### Listing of minimum direct gaps for crystals of two elements

The table lists minimum direct gaps for 17 crystals of two elements, calculated with LDA in GPAW. These calculations use structures relaxed earlier with PBEsol. Unlike the other values, the mean atomic mass follows directly from the formula.

```
crystal	mean atomic mass (u)	minimum direct gap (eV)
LiO (C2/m)	11	2.78
Al2O3 (R-3)	20	5.80
MgS (P6_3mc)	28	3.21
Li2S (antifluorite)	15	4.15
MoSn2 (P6_222)	111	0.30
Ge3N4 (P31c)	39	2.27
Ta2O5 (Pbam)	63	2.88
La2O3 (Pbcn)	65	3.90
CdSe2 (Pa-3)	90	0.65
BeS (wurtzite)	21	5.39
CaSe (P6_3/mmc)	60	2.34
Ta2O5 (Pmm2)	63	2.58
HfO2 (fluorite)	70	3.60
PtI2 (P2_1/c)	150	0.90
SnO2 (C222_1)	50	2.08
PtP2 (Pa-3)	86	1.52
Sr3P2 (P-3m1)	65	1.05
```

The minimum direct gap ranges from 0.30 eV for MoSn2 to 5.80 eV for Al2O3. As a rule, where the minimum direct gap is larger, the mean atomic mass is lower. Not every pair follows the rule. The minimum direct gap of HfO2 is larger than that of Ge3N4, 3.60 eV against 2.27 eV, yet its mean atomic mass, 70 u, is higher than that of Ge3N4, 39 u.